### Calculated density, volume per atom and effective hole mass of crystals that contain oxygen

This page gives calculated density, volume per atom and effective hole mass for 14 crystals that contain oxygen. The calculations were done in VASP 6.6.1 at the PBE+rVV10L level. The mean atomic mass in the table comes straight from the formula, not from the calculations.

```
crystal     structure  density (g/cm³)  volume per atom (Å³)  hole mass (mₑ)  mean atomic mass (u)
Si3GeO8          C2/m            4.702                   8.4             1.3                 23.74
ScAlO3            R3c            4.001                  10.0             1.1                 23.99
ZrO2         fluorite            6.152                  11.1             0.7                 41.07
Ge2CO6             C2            4.124                  11.3             3.7                 28.14
LuNbO4          P-4m2            8.082                  11.4             1.5                 55.31
ZrHfSiGeO8      I-4m2            6.035                  11.4             2.6                 41.54
GeSn3O8          C2/m            6.561                  11.7             1.5                 46.40
Hf3GeO8          C2/m            8.593                  11.9             2.0                 61.34
Zr3GeO8          C2/m            5.412                  12.1             2.1                 39.52
MgZnO2          P-4m2            4.157                  12.2             0.8                 30.42
Sr2HfTiO6        P4mm            6.282                  13.2             1.3                 49.76
Ba2TaGaO6      P4/mmm            7.583                  13.6             1.4                 62.13
Sr2TiPbO6        P4mm            5.945                  14.7             1.5                 52.63
SrZrBr2O2        P4mm            4.910                  20.9             1.5                 61.77
```

There is no clear pattern linking the effective hole mass to the mean atomic mass in this table. The effective hole mass ranges from 0.7 mₑ for ZrO2 up to 3.7 mₑ for Ge2CO6. Whether all of these crystals can be made is not something these calculations show, and a few of them exist only on paper.